Listed in the table are the maximum atomic spin moment and density of states near the Fermi level of 8 point defects in crystals that contain tellurium, computed with LDA using the CP2K 2026.2 code. Before these calculations, the structures had been relaxed with another method, rev-vdW-DF2.

| crystal | crystal structure | defect | max. spin moment of an atom (μB) | DOS within 0.4 eV of the Fermi level (states/eV per atom) |
|---|---|---|---|---|
| CrMoTe4 | P-6m2 | Cr vacancy, cell of 23 atoms | 0.0 | 0.584 |
| TiMoTeS3 | P3m1 | Sb-doped, cell of 24 atoms | 0.0 | 0.421 |
| VMoTe3Se | P3m1 | Mo-on-Te antisite (site 3 of 3), cell of 24 atoms | 1.0 | 0.616 |
| VCrTe2Se2 | P-6m2 | Te-on-Cr antisite, cell of 24 atoms | 1.0 | 0.687 |
| FeTe | P4/nmm | Te vacancy, cell of 31 atoms | 2.5 | 0.734 |
| CrTeSe | P3m1 | Se-on-Te antisite, cell of 27 atoms | 2.9 | 0.541 |
| CrTe2 | P-3m1 | H interstitial, cell of 28 atoms | 3.1 | 0.503 |
| Ni2SbTe2 | P6_3/mmc | 25% Mn | 3.6 | 0.585 |

It helps to split the table in two. Of the crystals, 3 contain molybdenum, and their mean maximum atomic spin moment is 0.3 μB, whereas the other crystals have a mean of 2.6 μB. We looked for a connection between maximum atomic spin moment and density of states near the Fermi level in these data but found none that is clear.